Using VASP 6.6.1 with SCAN, we calculated the minimum direct gaps of 9 crystals of space group C2/m. The table summarises these values. Before these calculations, the structures were relaxed with a different method, PBEsol. The mean atomic mass is not a calculated result. It follows directly from the chemical formula.

| crystal | mean atomic mass (u) | minimum direct gap (eV) |
|---|---|---|
| Al5InN6 | 28 | 4.07 |
| Pb2SeS | 131 | 0.51 |
| LaTaSn2O6 | 65 | 2.26 |
| ScInO3 | 42 | 3.55 |
| LaTaPb2O6 | 83 | 2.21 |
| Pb4TeSeS2 | 137 | 0.63 |
| LaAgW2O8 | 62 | 3.18 |
| ScAlN2 | 25 | 2.94 |
| HfTi3O8 | 38 | 2.37 |

Crystals with a higher mean atomic mass mostly have a smaller minimum direct gap, although this is a tendency rather than a strict rule. An exception appears with ScInO3 and ScAlN2. The minimum direct gap of ScInO3 is larger (3.55 eV, against 2.94 eV for ScAlN2), even though ScInO3 has the higher mean atomic mass (42 u, against 25 u). For the 3 crystals that contain lead, the mean minimum direct gap comes to 1.12 eV. The remaining crystals average 3.06 eV. The minimum direct gap ranges from 0.51 eV for Pb2SeS up to 4.07 eV for Al5InN6. It is worth remembering that not all crystals considered here are known to be makeable. Calculations of this kind cannot settle that, and some exist only on paper.